Computed maximum gap near the Fermi level and distance to the site's neighbours across point defects in crystals that contain mercury

The table below lists the maximum gap near the Fermi level and distance to the site's neighbours of 7 point defects in crystals that contain mercury, all calculated with PBE in Quantum ESPRESSO 7.5.

| crystal | crystal structure | defect | max. gap near the Fermi level (eV) | mean distance to neighbours (Å) |
|---|---|---|---|---|
| MgHgF4 | Cmmm | S-doped, −0.8% biaxial strain in the (100) plane, cell of 24 atoms | 1.11 | 2.3439 |
| CsHgF3 | cubic perovskite | La-doped, cell of 35 atoms | 0.97 | 2.3165 |
| Be3HgS4 | Cm | 16.7% Ga | 1.09 | 2.4538 |
| Hg6Si2O7 | – | 16.7% Zn, sheet | 2.02 | 1.8812 |
| CuAgHgI4 | P222 | In-doped, cell of 28 atoms | 0.87 | 3.0058 |
| Al2HgS4 | spinel | 6.25% Co | 1.31 | 2.3194 |
| Zn3HgSeS3 | P3m1 | Ga-doped, cell of 32 atoms | 0.38 | 2.4876 |

On the whole, a larger distance to the site's neighbours goes with a smaller maximum gap near the Fermi level in this table. Compared with La-doped CsHgF3, S-doped MgHgF4 has the larger distance to the site's neighbours (2.3439 Å against 2.3165 Å). Even so, its maximum gap near the Fermi level is larger: 1.11 eV against 0.97 eV.